Calculated values of substitution energy and change in volume per atom are given below for 13 point defects in crystals that contain selenium. All calculations used rev-vdW-DF2 and were run in CP2K 2026.2.

| crystal | crystal structure | defect | substitution energy (eV) | change in volume (%) |
|---|---|---|---|---|
| MoSeS | P6_3mc | I-doped, +1.5% biaxial strain in the (0001) plane, cell of 24 atoms | 2.11 | 2.94 |
| TiSnSe2S2 | P2/m | Al-doped, cell of 24 atoms | -1.45 | -3.11 |
| TaMoSe2S2 | P3m1 | Te-doped, cell of 24 atoms | 0.64 | 1.76 |
| TaSn2Se4S2 | P3m1 | Cl-doped, cell of 36 atoms | -0.64 | 1.21 |
| Pb3SeS2 | I4/mmm | I-doped, cell of 30 atoms | 0.52 | 2.83 |
| HfSnSe4 | P-3m1 | In-doped, cell of 24 atoms | 3.60 | -0.63 |
| HfTiSe4 | P-3m1 | Al-doped, cell of 24 atoms | 2.46 | -1.63 |
| Ge3SnTe3Se | Pm | In-doped, cell of 32 atoms | 0.11 | -0.78 |
| WSeS | P-3m1 | N-doped, +1.5% biaxial strain in the (0001) plane, cell of 24 atoms | 1.48 | -0.44 |
| TaTeSe | P-6m2 | Bi-doped, cell of 24 atoms | 2.26 | 2.31 |
| TaWMo2Se8 | Pmm2 | Sb-doped, cell of 24 atoms | 2.09 | 0.77 |
| Pt3Se4S2 | P3m1 | Cl-doped, cell of 36 atoms | 0.42 | 0.53 |
| Pb3TeSeS | P3m1 | Bi-doped, cell of 24 atoms | 1.74 | -0.39 |

In this table there is no clear relationship between substitution energy and change in volume per atom. The 3 crystals that contain molybdenum have a mean change in volume per atom of 1.82 %, against -0.01 % for the remainder. The change in volume per atom ranges from -3.11 % for Al-doped TiSnSe2S2 to 2.94 % for I-doped MoSeS.

The defects carry no charge, and the energies quoted assume atoms are exchanged with the pure elements.